Here are calculated values for 9 crystals of three elements, covering effective electron mass, static permittivity and maximum zone-centre phonon frequency without LO shift, obtained with PBEsol using Quantum ESPRESSO 7.5.

\begin{tabular}{lrrrr}
\hline
crystal & structure & electron mass (mₑ) & static relative permittivity & max. phonon at Γ, no LO shift (cm⁻¹) \\
\hline
NaNO3 & R-3c & 2.356 & 6 & 1394.9 \\
AlCoO3 & R-3 & 1.735 & 12 & 721.5 \\
ScAlN2 & C2/m & 0.530 & 41 & 710.6 \\
Si2GeO6 & C2 & 0.523 & 5 & 1098.0 \\
ZrIrSb & half-Heusler & 0.400 & 22 & 202.8 \\
Be5CdSe6 & P3m1 & 0.332 & 9 & 563.4 \\
TaIrSn & half-Heusler & 0.272 & 27 & 198.0 \\
CdAs2O6 & P-31m & 0.245 & 11 & 720.1 \\
NaSrAs & half-Heusler & 0.171 & 10 & 167.7 \\
\hline
\end{tabular}

The effective electron mass spans from 0.171 mₑ for NaSrAs up to 2.356 mₑ for NaNO3. On the whole, a larger effective electron mass goes along with a higher maximum zone-centre phonon frequency without LO shift in this set. One pair that goes against the trend is ZrIrSb and CdAs2O6. The effective electron mass is 0.400 mₑ for ZrIrSb and 0.245 mₑ for CdAs2O6, while the maximum zone-centre phonon frequency without LO shift is 202.8 cm⁻¹ and 720.1 cm⁻¹, so the maximum zone-centre phonon frequency without LO shift of ZrIrSb is lower despite its larger effective electron mass. The 4 crystals that contain oxygen have a mean effective electron mass of 1.215 mₑ, against 0.341 mₑ for the rest.